We look at 8 crystals of three elements in this table. The columns hold the volume per atom, longitudinal speed of sound and density. Every value was calculated with SevenNet 0.13.0 using SevenNet-l3i5+D3(BJ).

```
crystal,structure,volume per atom (Å³),longitudinal speed of sound (km/s),density (g/cm³)
YAlO3,Imma,10.23,7.684,5.3
LiZnN,P2_1/c,10.86,5.396,4.4
Ga3InN4,P-43m,12.51,6.505,6.3
ZnSiO3,Imm2,8.84,7.502,5.3
ZrGeO4,I4_1/amd,12.01,7.642,5.3
ZrGeO4,Cmmm,11.37,7.915,5.5
Al4SbAs3,Cm,24.58,5.034,3.8
Ca4PdS6,R-3c,20.62,5.180,3.4
```

A rough rule holds in this set. A higher longitudinal speed of sound tends to come with a higher density. Treat it as a tendency only. Not every pair follows the trend. For YAlO3 the longitudinal speed of sound is 7.684 km/s and the density is 5.3 g/cm³. For Ga3InN4 they are 6.505 km/s and 6.3 g/cm³. So YAlO3 has the higher longitudinal speed of sound, but its density is lower. Now group the crystals. Take the 4 that contain oxygen. Their longitudinal speed of sound averages 7.686 km/s. For the rest, the average is 5.529 km/s. Which crystal has the highest longitudinal speed of sound? It is ZrGeO4 (Cmmm), at 7.915 km/s. The lowest belongs to Al4SbAs3, at 5.034 km/s.